## Exercise: comparing volume per atom, density and electron–phonon coupling constant across crystals that contain carbon

Here are 7 crystals that contain carbon together with their volume per atom, density and electron–phonon coupling constant. These values are calculated, not measured: the method is r2SCAN, and the program is the unnamed code.

```
crystal,volume per atom (Å³),density (g/cm³),electron–phonon coupling λ
Ti4CN3 (Cmmm),9.633,5.29,0.54
Ti2SnC (P6_3/mmc),14.885,6.32,0.27
TiNbC2 (P4/mmm),10.731,6.38,0.58
NbVBC (P3m1),10.477,6.60,0.53
GaMo2C (R3m),13.141,8.64,0.43
ZrHf3Al2C2 (P3m1),16.751,8.73,0.25
Hf2InC (R-3m),17.567,11.43,0.19
```

If we sort by electron–phonon coupling constant, TiNbC2 comes out on top with 0.58 and Hf2InC ends up last with 0.19. As a rule, a larger volume per atom tends to come with a smaller electron–phonon coupling constant in this table, though not in every case. An exception appears with TiNbC2 and Ti4CN3. Although TiNbC2 has the larger volume per atom (10.731 Å³ against 9.633 Å³), its electron–phonon coupling constant of 0.58 is larger than the 0.54 of Ti4CN3.